### Crystals of space group I4/mmm: maximum atomic spin moment and degree of spin polarisation near the Fermi level

For 7 crystals of space group I4/mmm, the table gives the maximum atomic spin moment and degree of spin polarisation near the Fermi level as obtained from PBE calculations carried out with FLEUR MaX-R8.1. The geometries entering these calculations come from an earlier relaxation with PBEsol.

| crystal | max. spin moment of an atom (μB) | degree of spin polarisation (%) |
|---|---|---|
| KFe2As2 | 0.866 | 65 |
| SmFe2Pb2 | 5.635 | 77 |
| BaMn2P2 | 1.443 | 37 |
| Fe2NiPt | 2.743 | 38 |
| FeNi3 | 2.769 | 67 |
| SrCo2P2 | 0.326 | 33 |
| HoOs2Sn2 | 3.521 | 81 |

- Of the crystals listed, HoOs2Sn2 has the highest degree of spin polarisation near the Fermi level, 81 %, and SrCo2P2 the lowest, 33 %.
- As a rule, though not always, a crystal with a larger maximum atomic spin moment also has a higher degree of spin polarisation near the Fermi level.
- SmFe2Pb2 and HoOs2Sn2 go against this trend. SmFe2Pb2 has the larger maximum atomic spin moment of the two (5.635 μB against 3.521 μB), yet its degree of spin polarisation near the Fermi level, 77 %, is lower than that of HoOs2Sn2, 81 %.
- Fe2NiPt and FeNi3 have nearly the same maximum atomic spin moment (2.743 μB and 2.769 μB), but clearly different values of degree of spin polarisation near the Fermi level, 38 % and 67 %.